Crystals of space group Pm compared by mean nearest-neighbour distance, bulk modulus, longitudinal speed of sound and formation energy

Here we turn to 13 crystals of space group Pm. Their mean nearest-neighbour distance, bulk modulus, longitudinal speed of sound and formation energy, as calculated with PET-OMat-S in UPET, are listed in the table that follows.

```
crystal        mean nearest-neighbour distance (Å)  bulk modulus (GPa)  longitudinal speed of sound (km/s)  formation energy (eV/atom)
Al6Ni4CuPt                                  2.5093              154.34                               5.721                       −0.64
Ru4Si3Ge                                    2.4573              207.10                               6.351                       −0.47
ScAlGa4In2As8                               2.5197               54.58                               4.322                       −0.35
Ni3PdSi3Ge                                  2.3304              147.29                               5.676                       −0.42
Zn3Ni3Ge2                                   2.5481              120.30                               4.449                       −0.12
CoNi2Si2Ge                                  2.3506              167.30                               5.957                       −0.35
Nb3CoNi4Si4                                 2.3763              195.48                               6.529                       −0.61
Fe9NiPdPt                                   2.4999              141.92                               4.565                        0.01
CuAg5Sn2                                    2.8980               74.91                               3.211                        0.01
Al3In5Sb6AsP                                2.6571               43.93                               3.907                       −0.15
Co3PtSi2Sn2                                 2.3590              134.15                               4.777                       −0.22
Cs3KAg2Sb2                                  3.2869               13.35                               2.152                       −0.40
Zr2TiPdSi4                                  2.5436              136.14                               5.971                       −0.66
```

In most cases, a crystal with a higher formation energy has a lower longitudinal speed of sound, though this should be read as a tendency rather than a strict rule. Fe9NiPdPt is one case that doesn't fit. Its formation energy of 0.01 eV/atom is higher than the −0.40 eV/atom of Cs3KAg2Sb2. Its longitudinal speed of sound of 4.565 km/s is higher than the 2.152 km/s of Cs3KAg2Sb2. Splitting the table into the 6 crystals that contain silicon and those that do not, we find mean values of the formation energy of −0.46 eV/atom and −0.23 eV/atom respectively.